## Density and mean nearest-neighbour distance of crystals that contain zinc, calculated values

Using UPET at the PET-OMat-S level, I obtained the density and mean nearest-neighbour distance of 14 crystals that contain zinc, as listed below. I obtained the mean atomic mass from the formula of each crystal, not from the calculations.

```
crystal             density (g/cm³)  mean nearest-neighbour distance (Å)  mean atomic mass (u)
MgZnO2 (P-6m2)                  4.4                                2.030                  30.4
Mg2Zn3CdO6 (P31m)               4.8                                2.007                  37.8
ZnCr4CdS8 (F-43m)               4.0                                2.402                  45.9
ZnFe3C (Pm-3m)                  7.6                                2.036                  49.0
ZnFe2Se4 (spinel)               6.1                                2.429                  70.4
Zn2GeSbP (P4mm)                 5.3                                2.683                  71.2
ZnCuSe2 (R3m)                   5.4                                2.421                  71.7
Ba2ZnN2 (I4/mmm)                5.3                                2.160                  73.6
NaEuZn2 (P4/mmm)                5.0                                3.206                  76.4
ZnHgS2 (R3m)                    5.9                                2.417                  82.5
Zn4AuPd2Pt (Pmmm)              12.1                                2.694                 108.3
Zn3Ag3Pb2 (Pmm2)                9.3                                2.829                 116.8
Lu6ZnInC2 (P4/mmm)              9.6                                2.573                 125.4
Zn3Pt3Sn2 (Pmm2)               11.9                                2.688                 127.3
```

In most cases, the crystal with the higher mean atomic mass also has the larger mean nearest-neighbour distance. I note an exception in ZnHgS2 and Zn2GeSbP: ZnHgS2 has the higher mean atomic mass (82.5 u, against 71.2 u for Zn2GeSbP), while its mean nearest-neighbour distance of 2.417 Å is smaller than the 2.683 Å of Zn2GeSbP. The same happens for Lu6ZnInC2 and NaEuZn2. Of the two, Lu6ZnInC2 has the higher mean atomic mass (125.4 u, compared with 76.4 u for NaEuZn2), and still its mean nearest-neighbour distance, 2.573 Å, is smaller than the 3.206 Å I get for NaEuZn2. The mean nearest-neighbour distance is largest for NaEuZn2, with 3.206 Å, and smallest for Mg2Zn3CdO6, with 2.007 Å.